# Survey of formation energy and band gap in crystals that contain scandium

Using VASP 6.6.1 with TPSS, we computed the formation energy and band gap for a set of 16 crystals that contain scandium, listed in the table that follows. Unlike the other columns, the mean atomic mass is taken straight from the formula.

```
crystal     structure  formation energy (eV/atom)  band gap (eV)  mean atomic mass (u)
ScGaN2           R-3m                       −1.03           1.47                  35.7
ScNbPb2O6        Pmm2                       −2.34           2.43                  64.8
Sc2GaInS6       P-6m2                       −1.14           0.32                  46.7
ScN          P6_3/mmc                       −1.87           0.50                  29.5
Ca2ScTaO6       Fm-3m                       −3.13           3.27                  40.2
Sc2GaInO6       P-6m2                       −2.60           2.41                  37.0
Sc2GaInSe6      P-6m2                       −0.98           0.00                  74.8
ScTaSn2O6       Fm-3m                       −2.31           1.85                  55.9
ScTaPb2O6       Fm-3m                       −2.40           2.59                  73.6
Ba2ScTaO6      P4/mmm                       −3.22           1.11                  59.7
Sc2AlInN4         R3m                       −1.21           1.02                  36.0
Sc4CN3          Pm-3m                       −1.58           0.00                  29.2
Sc5AlN6           R32                       −1.74           0.72                  28.0
YScTa2O8           P2                       −3.24           4.24                  52.0
ScInN2         Pmc2_1                       −0.80           1.61                  46.9
ScNbPb2O6        Amm2                       −2.31           2.50                  64.8
```

- As a rule, though not without exceptions, a crystal with a larger band gap in this table has a lower formation energy.
- An exception to this trend shows up with ScNbPb2O6 (Amm2) and Ba2ScTaO6. Although ScNbPb2O6 (Amm2) has the larger band gap of the two (2.50 eV against 1.11 eV), its formation energy is higher, at −2.31 eV/atom against −3.22 eV/atom.
- The same happens with ScInN2 and ScN. Although ScInN2 has the larger band gap of the two (1.61 eV versus 0.50 eV), its formation energy is higher, with −0.80 eV/atom for ScInN2 against −1.87 eV/atom for ScN.
- A clean group trend shows up in Sc2GaInO6 2.41 eV, Sc2GaInS6 0.32 eV, Sc2GaInSe6 0.00 eV. As one element moves down its group, the band gap goes down each time.

Whether all of these crystals can be made is not something calculations of this kind can answer. Some exist only on paper.